# Density, mean nearest-neighbour distance, formation energy and density of states near the Fermi level for a set of crystals that contain carbon

PBE calculations performed in GPAW provide the density, mean nearest-neighbour distance, formation energy and density of states near the Fermi level of the 8 crystals that contain carbon collected here.

\begin{tabular}{lrrrr}
\hline
crystal & density (g/cm³) & mean nearest-neighbour distance (Å) & formation energy (eV/atom) & DOS within 0.2 eV of the Fermi level (states/eV per atom) \\
\hline
HfTaC2 (R3m) & 10.57 & 2.0917 & -0.25 & 0.35 \\
SrFeC2N (P4/mmm) & 4.76 & 2.0871 & 0.95 & 0.80 \\
NbSi2Ge2C (P3m1) & 5.33 & 2.2144 & 0.26 & 0.40 \\
Ge3Pb2C3 (P3m1) & 7.89 & 2.0977 & 0.46 & 0.20 \\
Ti3TaC4 (Pm-3m) & 7.38 & 2.1885 & -0.88 & 0.22 \\
Zr2HfC3 (I4/mmm) & 8.54 & 2.3367 & -0.96 & 0.14 \\
HfTaSiC (R3m) & 11.13 & 2.3522 & -0.55 & 0.62 \\
TiC (P6\_3/mmc) & 4.09 & 2.0868 & -0.64 & 0.13 \\
\hline
\end{tabular}

A larger mean nearest-neighbour distance is, for most entries, accompanied by a higher density. The trend does not hold for NbSi2Ge2C and HfTaC2. Although the mean nearest-neighbour distance of NbSi2Ge2C, 2.2144 Å, is larger than that of HfTaC2, 2.0917 Å, the density of NbSi2Ge2C (5.33 g/cm³) is lower than that of HfTaC2 (10.57 g/cm³). Although the mean nearest-neighbour distance of HfTaC2, 2.0917 Å, is almost equal to that of SrFeC2N, 2.0871 Å, their densities differ clearly, at 10.57 g/cm³ and 4.76 g/cm³. No crystal in the table exceeds the mean nearest-neighbour distance of HfTaSiC (2.3522 Å), and none falls below that of TiC (2.0868 Å).